### Table of transverse speed of sound, Poisson's ratio, product of resistivity and mean free path and mean nearest-neighbour distance for crystals of the Cu3Au type

Below are transverse speed of sound, Poisson's ratio, product of resistivity and mean free path and mean nearest-neighbour distance for 9 crystals of the Cu3Au type. All numbers come from PBE calculations run in VASP.

| crystal | transverse speed of sound (km/s) | Poisson's ratio | resistivity × mean free path (×10⁻¹⁶ Ω m²) | mean nearest-neighbour distance (Å) |
|---|---|---|---|---|
| TiNi3 | 3.4 | 0.29 | 32.551 | 2.552 |
| La3Sn | 1.9 | 0.27 | 11.726 | 3.567 |
| Li3Cu | 2.3 | 0.30 | 10.955 | 2.784 |
| AlNi3 | 3.4 | 0.30 | 9.925 | 2.522 |
| TaRh3 | 3.3 | 0.26 | 9.923 | 2.752 |
| ZrIr3 | 2.9 | 0.26 | 8.141 | 2.813 |
| AgMo3 | 2.9 | 0.33 | 7.574 | 2.825 |
| CuPd3 | 2.1 | 0.36 | 6.189 | 2.740 |
| CoTc3 | 3.6 | 0.29 | 5.320 | 2.665 |

At 3.567 Å, the mean nearest-neighbour distance of La3Sn is the largest in the set, while AlNi3 sits at the bottom with 2.522 Å. In general, the transverse speed of sound falls as the mean nearest-neighbour distance rises, with a few departures. ZrIr3 and CuPd3 go against this: ZrIr3 has the larger mean nearest-neighbour distance (2.813 Å against 2.740 Å), yet its transverse speed of sound is higher, 2.9 km/s against 2.1 km/s. For Li3Cu the mean nearest-neighbour distance is 2.784 Å and for TaRh3 it is 2.752 Å, nearly equal. The transverse speed of sound, however, is 2.3 km/s for Li3Cu and 3.3 km/s for TaRh3.